Crystals that contain dysprosium: density and net spin moment per atom

Calculated density and net spin moment per atom are given for 12 crystals that contain dysprosium. The calculations used PBEsol and were run in VASP 6.6.1.

| crystal | density (g/cm³) | net moment per atom (μB) |
|---|---|---|
| DyPt2Si2 (P4/nmm) | 12.0 | 0.9 |
| LiDyPd4 (F-43m) | 9.6 | 0.8 |
| Dy2Hf2O7 (Fd-3m) | 9.4 | 0.9 |
| DyBi (rock salt) | 10.0 | 0.0 |
| DyNiSb (P4_2/mmc) | 8.8 | 1.6 |
| NaDyPd6O8 (Pm-3) | 8.4 | 0.3 |
| LiDySe2 (R-3m) | 6.1 | 1.2 |
| Dy2O3 (P-3m1) | 9.4 | 2.0 |
| DyNbO4 (I4_1/amd) | 6.1 | 0.8 |
| DyNiSb (half-Heusler) | 9.2 | 1.6 |
| DyRh3C (Pm-3m) | 11.5 | 1.0 |
| DyAuGe (P6_3mc) | 11.7 | 1.6 |

No clear dependence of the density on the net spin moment per atom can be read from the table. The largest net spin moment per atom in the table belongs to Dy2O3 (2.0 μB), the smallest to DyBi (0.0 μB).